# Calculated outward shift of the neighbours and maximum shift of a host atom of point defects in crystals that contain oxygen

For 13 point defects in crystals that contain oxygen, the outward shift of the neighbours and maximum shift of a host atom listed here were obtained from calculations with SevenNet-0, carried out in SevenNet 0.13.0.

```
crystal    crystal structure                                             defect  mean outward shift of neighbours (Å)  max. shift of a host atom (Å)
TiZnO3                   R-3                        O vacancy, cell of 39 atoms                                 -0.11                          0.698
LaAlO3                  R-3c                Al-on-La antisite, cell of 40 atoms                                 -0.08                          0.465
ScFeO3                   R3c                Fe-on-Sc antisite, cell of 40 atoms                                 -0.04                          0.066
Bi2SeO2               I4/mmm                       Se vacancy, cell of 24 atoms                                 -0.02                          0.139
Li2TaNbO6                 R3                Nb-on-Ta antisite, cell of 40 atoms                                  0.01                          0.030
Al3GaO6                   R3  Ga-on-Al antisite (site 1 of 3), cell of 40 atoms                                  0.05                          0.067
SiGe2SnO8               Cmm2         Ge vacancy (site 1 of 2), cell of 23 atoms                                  0.08                          0.165
Li2HfMoO6                 R3                Li-on-Hf antisite, cell of 40 atoms                                  0.09                          0.324
ScFe2BiO6                 R3                       Bi vacancy, cell of 39 atoms                                  0.11                          0.238
LuVO4               I4_1/amd                       Lu vacancy, cell of 35 atoms                                  0.13                          0.203
WO3                   P4/nmm          O vacancy (next to 1 W), cell of 31 atoms                                  0.15                          0.235
ZnIn2O4               spinel                       In vacancy, cell of 27 atoms                                  0.19                          0.211
AlInO3                  C2/m                In-on-Al antisite, cell of 30 atoms                                  0.24                          0.297
```

No clear relation between the maximum shift of a host atom and the outward shift of the neighbours can be discerned in this table. The largest maximum shift of a host atom in the table belongs to the O vacancy in TiZnO3 (0.698 Å). The smallest is that of the Nb-on-Ta antisite in Li2TaNbO6 (0.030 Å).